## Point defects in crystals that contain tungsten: distance to the site's neighbours, density of states near the Fermi level and substitution energy

For 6 point defects in crystals that contain tungsten, I calculated the distance to the site's neighbours, density of states near the Fermi level and substitution energy with LDA in the unnamed code. The results are in the table below.

| crystal | crystal structure | defect | mean distance to neighbours (Å) | DOS within 0.4 eV of the Fermi level (states/eV per atom) | substitution energy (eV) |
|---|---|---|---|---|---|
| WMo2C3 | P-6m2 | Cr-doped, cell of 24 atoms | 2.125 | 0.2 | 0.67 |
| Nb2VWO8 | P2/m | F-doped, cell of 24 atoms | 2.167 | 0.5 | 0.45 |
| Ti5WC6 | C2/m | B-doped, cell of 36 atoms | 2.172 | 0.3 | 0.44 |
| TiTaW2Mo4 | R-3m | Hf-doped, cell of 32 atoms | 2.740 | 0.6 | 0.35 |
| WSiGe | Cmmm | Ga-doped, cell of 36 atoms | 2.671 | 0.2 | 0.33 |
| TiWC2 | R-3m | B-doped, cell of 52 atoms | 2.172 | 0.3 | 0.09 |

At 2.740 Å, the distance to the site's neighbours of Hf-doped TiTaW2Mo4 is the largest in the table. That of Cr-doped WMo2C3, at 2.125 Å, is the smallest. There is a general tendency for the substitution energy to be lower where the distance to the site's neighbours is larger. For Hf-doped TiTaW2Mo4 and B-doped TiWC2 the tendency is reversed. The distance to the site's neighbours is 2.740 Å for Hf-doped TiTaW2Mo4 and 2.172 Å for B-doped TiWC2, while the substitution energy is 0.35 eV and 0.09 eV, so that the substitution energy of Hf-doped TiTaW2Mo4 is higher despite its larger distance to the site's neighbours. The defects are neutral, and their energies refer to atoms exchanged with the pure elements.